**Calculated band gap and longitudinal speed of sound for a set of crystals of four elements**

This table gives calculated values of the band gap and longitudinal speed of sound for 12 crystals of four elements. The calculations used PBEsol and were carried out in Quantum ESPRESSO. The mean atomic mass follows from the formula of each compound and is included for reference, not as a calculated result.

| crystal | band gap (eV) | mean atomic mass (u) | longitudinal speed of sound (km/s) |
|---|---|---|---|
| AlGa2SbAs2 (P3m1) | 0.00 | 73.01 | 4.7 |
| Cd3HgTeSe3 (P3m1) | 0.00 | 112.79 | 3.3 |
| Ba2TaSnO6 (Fm-3m) | 0.00 | 67.03 | 5.5 |
| Pb4TeSe2S (Pmmm) | 0.00 | 143.30 | 3.3 |
| AlGa2SbAs2 (I-4m2) | 0.27 | 73.01 | 4.8 |
| Nb4Fe4SbAs3 (P-43m) | 0.47 | 78.46 | 6.3 |
| Na2YTe2F (Cmmm) | 0.81 | 68.18 | 4.0 |
| MgSiAsP (I2_12_12_1) | 1.08 | 39.57 | 6.0 |
| K2TaNbO6 (Fm-3m) | 1.81 | 44.80 | 7.9 |
| AlGaB2N4 (Amm2) | 2.99 | 21.79 | 10.7 |
| HfSi2GeO8 (C222) | 3.50 | 36.27 | 7.2 |
| LaYSi2O7 (C2) | 4.77 | 36.00 | 6.6 |

In general, the mean atomic mass tends to be lower where the longitudinal speed of sound is higher. One deviation concerns Nb4Fe4SbAs3 and Na2YTe2F. The longitudinal speed of sound is higher for Nb4Fe4SbAs3, at 6.3 km/s against 4.0 km/s, but the mean atomic mass of Nb4Fe4SbAs3, 78.46 u, is higher than that of Na2YTe2F, 68.18 u.

In the comparison of K2TaNbO6 with LaYSi2O7, the expected relation is again not observed: K2TaNbO6 shows the higher longitudinal speed of sound (7.9 km/s versus 6.6 km/s), and yet its mean atomic mass of 44.80 u is higher than the value of 36.00 u for LaYSi2O7. Taken as a group, the 3 crystals that contain tellurium reach a mean longitudinal speed of sound of 3.5 km/s. The mean for the rest of the table is 6.6 km/s.

Band gaps from PBEsol are, as a rule, somewhat smaller than the measured ones. Calculations of this kind do not establish whether all of these crystals can be synthesized, and some of them exist only as theoretical structures.